What follows are the calculated minimum direct gaps of 13 crystals that contain indium. The method was HSE06@PBE, and the program was GPAW. The atomic positions and cells come from an earlier relaxation with PBE. Unlike the other columns, the mean atomic mass is not a calculated value. It is read off the formula.

```
crystal      structure  mean atomic mass (u)  minimum direct gap (eV)
NaInO2            R-3m                 42.45                      3.3
Al2GaInN4        I-42m                 36.82                      2.9
Ga3In5O12           P1                 48.76                      2.7
Al2GaInP4        P-4m2                 45.30                      2.4
Al2InP3           Imm2                 43.62                      2.4
AlGaInN3          Imm2                 42.26                      2.2
AlIn2BN4            Cm                 40.43                      1.8
In3ICl2          P-6m2                 90.38                      1.7
Cs2InAuBr6      Pmn2_1                105.70                      1.5
Al2Ga3InAs6         C2                 68.96                      1.2
GaIn2N3         Cmc2_1                 56.90                      1.1
GaInS2            I222                 62.17                      0.7
Al2GaIn2Sb5         Cm                 96.21                      0.7
```

Take NaInO2 and AlGaInN3. Their mean atomic mass is almost equal, at 42.45 u and 42.26 u. Yet the minimum direct gap is 3.3 eV for one and 2.2 eV for the other. As a rule, the minimum direct gap is smaller where the mean atomic mass is higher. Ga3In5O12 and AlIn2BN4 break the pattern. The mean atomic mass of Ga3In5O12, 48.76 u, is higher than the 40.43 u of AlIn2BN4. Even so, its minimum direct gap is larger: 2.7 eV against 1.8 eV. One more pair runs against the pattern, Cs2InAuBr6 and GaInS2. Of the two, Cs2InAuBr6 has the higher mean atomic mass, 105.70 u against 62.17 u. Its minimum direct gap is still larger, at 1.5 eV compared with 0.7 eV for GaInS2.